Bulk modulus, heat capacity at 300 K and shear modulus of crystals that contain scandium

For 14 crystals that contain scandium I calculated the bulk modulus, heat capacity at 300 K and shear modulus with PET-OMAD-S, using UPET. The results are in the table below.

```
crystal	bulk modulus (GPa)	isobaric heat capacity at 300 K (J/(K·mol of atoms))	shear modulus (GPa)
Sc2AlNi3 (P-3m1)	124.4	23.8	44.32
ScSb (rock salt)	68.0	24.2	36.36
ScInCu2 (Heusler)	101.2	24.5	46.33
ScInN2 (R3m)	136.4	19.2	45.13
LuScP2O8 (I-4m2)	155.3	17.1	75.88
ScB2C2 (P4/mbm)	189.4	14.4	117.90
Sc6InSnB2 (Fm-3m)	78.5	22.3	59.50
ScZr2B6 (R-3m)	211.9	16.5	200.69
RbScS2 (R-3m)	51.3	23.7	31.89
ScTi3N4 (Pm-3m)	244.2	18.4	180.52
ScPdSi (Pnma)	130.3	23.1	64.42
ScPt (CsCl type)	137.2	24.7	40.79
Sc3AlN4 (Imm2)	168.6	18.4	76.43
ScRu (CsCl type)	141.1	23.6	48.80
```

The highest heat capacity at 300 K in the table belongs to ScPt (24.7 J/(K·mol of atoms)), the lowest to ScB2C2 (14.4 J/(K·mol of atoms)). Crystals with a higher heat capacity at 300 K mostly have a lower shear modulus, though not in every case. One case against the trend: for ScInCu2 the heat capacity at 300 K is 24.5 J/(K·mol of atoms) and the shear modulus is 46.33 GPa, for RbScS2 the heat capacity at 300 K is 23.7 J/(K·mol of atoms) and the shear modulus is 31.89 GPa. The higher heat capacity at 300 K here comes with the higher shear modulus. Of the entries, 3 contain boron. Their mean heat capacity at 300 K is 17.7 J/(K·mol of atoms), while the other crystals come to 21.9 J/(K·mol of atoms).